This table holds minimum direct gap, ionisation energy, electron affinity and surface energy for 8 films with (11-20) faces. The calculations used PBEsol as implemented in VASP 6.6.1.

| crystal | crystal structure | film | minimum direct gap (eV) | ionisation energy (eV) | electron affinity (eV) | surface energy (J/m²) |
|---|---|---|---|---|---|---|
| CaIn2P2(11-20) | P6_3/mmc | 8.0 Å | 0.6 | 4.0 | 3.6 | 0.9 |
| YAlInN3(11-20) | P3m1 | 8.1 Å | 1.0 | 4.0 | 3.1 | 1.8 |
| TiSiC2(11-20) | R3m | 9.5 Å | 1.0 | 4.3 | 3.5 | 2.1 |
| AlBN2(11-20) | P3m1 | 12.8 Å | 2.0 | 4.5 | 2.6 | 0.8 |
| B2PN(11-20) | P3m1 | 7.2 Å | 1.1 | 4.9 | 4.0 | 0.2 |
| MgS2(11-20) | R-3m | 9.8 Å | 1.2 | 5.0 | 3.9 | 0.7 |
| MgCdTe2(11-20) | P3m1 | 6.9 Å | 2.2 | 5.6 | 3.5 | 0.3 |
| AgBr(11-20) | wurtzite | 8.7 Å | 1.6 | 6.1 | 4.4 | 0.1 |

Of all crystals here, MgCdTe2(11-20) has the largest minimum direct gap (2.2 eV) and CaIn2P2(11-20) the smallest minimum direct gap (0.6 eV). Where the ionisation energy is higher, the minimum direct gap is usually larger too. MgS2(11-20) and AlBN2(11-20) break the trend. With 5.0 eV, the ionisation energy of MgS2(11-20) is higher than the 4.5 eV of AlBN2(11-20). The minimum direct gap of MgS2(11-20) is smaller, though: 1.2 eV against 2.0 eV.